### A comparison of band gap, volume per atom and formation energy across crystals that contain sodium

This table summarizes calculated values of band gap, volume per atom and formation energy for 10 crystals that contain sodium. Each value comes from PBEsol, as implemented in GPAW.

```
crystal,structure,band gap (eV),volume per atom (Å³),formation energy (eV/atom)
Na6PN,P-6m2,0.0,19.9,0.0242
Na2SO4,Fddd,5.1,12.7,-1.8789
Na2Be2SbAs,P-6m2,0.7,20.6,-0.2415
Na2ZnSnO4,C2/m,1.7,11.4,-1.6878
Na2Li2SeS,R3m,2.6,20.8,-1.1135
CsNa2As,Heusler,0.6,28.2,-0.2851
Na3AsS4,P-42_1c,1.4,21.4,-0.7818
CsNaGeH6,F-43m,0.7,15.2,0.0155
NaLi7Se4,P-43m,2.9,18.9,-1.1991
Na2LiSb,P6_3mc,0.7,25.8,-0.4439
```

The highest formation energy in the table belongs to Na6PN (0.0242 eV/atom), and the lowest to Na2SO4 (-1.8789 eV/atom). A higher formation energy generally goes along with a smaller band gap in this set. Among the departures from this tendency is CsNaGeH6. Its formation energy of 0.0155 eV/atom exceeds the -0.2851 eV/atom of CsNa2As, whereas its band gap (0.7 eV) is larger than the 0.6 eV found for CsNa2As. Averaged over the 3 crystals that contain sulfur, the formation energy is -1.2581 eV/atom, while the remaining crystals average -0.5454 eV/atom.